**Calculated mean nearest-neighbour distance and formation energy of crystals of space group I4/mcm**

For 7 crystals of space group I4/mcm, the mean nearest-neighbour distance and formation energy were calculated with MACE-MPA-0 using MACE 0.3.16. The results are given below.

```
crystal,mean nearest-neighbour distance (Å),formation energy (eV/atom)
CuRu2,2.39,0.47
FeSn2,2.75,0.03
Hf2Si,2.74,-0.74
CaPbO3,2.23,-1.80
BaPbO3,2.32,-1.85
SrPbO3,2.27,-1.86
LaGaO3,2.09,-2.83
```

- In most cases, a larger mean nearest-neighbour distance goes with a higher formation energy.
- FeSn2 and CuRu2 run against this tendency: FeSn2 has the larger mean nearest-neighbour distance (2.75 Å against 2.39 Å), yet its formation energy is lower (0.03 eV/atom against 0.47 eV/atom).
- Down one group of the periodic table, the series CaPbO3 2.23 Å, SrPbO3 2.27 Å, BaPbO3 2.32 Å shows a mean nearest-neighbour distance that rises step by step.
- FeSn2 shows the largest mean nearest-neighbour distance, 2.75 Å, while LaGaO3 shows the smallest mean nearest-neighbour distance, 2.09 Å.